Mean nearest-neighbour distance, density and formation energy across crystals of space group P2_13

Here are 14 crystals of space group P2_13 with their mean nearest-neighbour distance, density and formation energy. These values come from PET-OMat-S calculations run in UPET. The mean atomic mass isn't a calculated result. It follows directly from the chemical formula.

```
crystal  mean atomic mass (u)  mean nearest-neighbour distance (Å)  density (g/cm³)  formation energy (eV/atom)
CrSi                    40.04                               2.3164              5.5                     -0.2902
AlNi                    42.84                               2.4072              5.8                     -0.6385
MnGe                    63.78                               2.4284              7.8                     -0.1513
GaFe                    62.78                               2.4312              7.9                     -0.0589
MoSi                    62.02                               2.4460              7.1                     -0.3578
RuGe                    86.85                               2.4577              9.9                     -0.2500
AlRu                    64.03                               2.4677              7.5                     -0.4553
MnGa                    62.33                               2.5207              7.4                     -0.0624
ZnPt                   130.23                               2.5897             14.4                     -0.4558
PtGe                   133.86                               2.5931             13.2                     -0.2875
PtSnSe                 130.92                               2.6339             10.1                     -0.5522
MgPt                   109.69                               2.6679             11.1                     -0.7119
BaPtGe                 135.01                               2.7204              8.3                     -0.8474
GaHg                   135.16                               2.9777              9.6                      0.0916
```

If you sort by formation energy, GaHg comes out on top with 0.0916 eV/atom and BaPtGe at the bottom with -0.8474 eV/atom. Sorting by mean nearest-neighbour distance doesn't put the formation energy values in any recognisable order for this table. Splitting the table helps here: 3 crystals contain gallium, with a mean formation energy of -0.0099 eV/atom, while the others average -0.4544 eV/atom.